Volume per atom and density across a set of crystals of two elements

Using VASP at the PBE level, we computed the volume per atom and density of 12 crystals of two elements. The table collects these results. No calculation is behind the mean atomic mass. The formula of each crystal determines it.

\begin{tabular}{lrrrr}
\hline
crystal & structure & mean atomic mass (u) & volume per atom (Å³) & density (g/cm³) \\
\hline
B6N & P-1 & 11.3 & 9.59 & 2.0 \\
Ti3Al & P-62m & 42.6 & 21.83 & 3.2 \\
ZnS & R3m & 48.7 & 20.18 & 4.0 \\
AlNi & P6/mmm & 42.8 & 15.11 & 4.7 \\
Zn3S & I4/mmm & 57.0 & 18.08 & 5.2 \\
InAs2 & P-3m1 & 88.2 & 23.39 & 6.3 \\
HgH3 & I4/mmm & 50.9 & 8.92 & 9.5 \\
CaTa2 & cubic Laves & 134.0 & 22.98 & 9.7 \\
Ag2Pb & P4/nmm & 141.0 & 22.73 & 10.3 \\
Ta4Ge3 & Pm-3m & 134.5 & 21.59 & 10.3 \\
Hf4Br & P4/mmm & 158.8 & 25.17 & 10.5 \\
Fe5Pt & P-6m2 & 79.1 & 12.12 & 10.8 \\
\hline
\end{tabular}

Of the crystals in the table, Fe5Pt has the highest density, 10.8 g/cm³, and B6N has the lowest, 2.0 g/cm³. Crystals with a higher density mostly have a higher mean atomic mass as well, although this is a tendency rather than a strict rule. Fe5Pt and Ag2Pb go against this. The density is higher for Fe5Pt (10.8 g/cm³) than for Ag2Pb (10.3 g/cm³), whereas the mean atomic mass of Fe5Pt, 79.1 u, is lower than that of Ag2Pb, 141.0 u. Compared with Fe5Pt, the crystal Ag2Pb has heavier atoms but is still less dense. Its atoms take up more room, 22.73 Å³ against 12.12 Å³ per atom. With density equal to mean atomic mass divided by volume per atom, the larger volume explains the difference completely.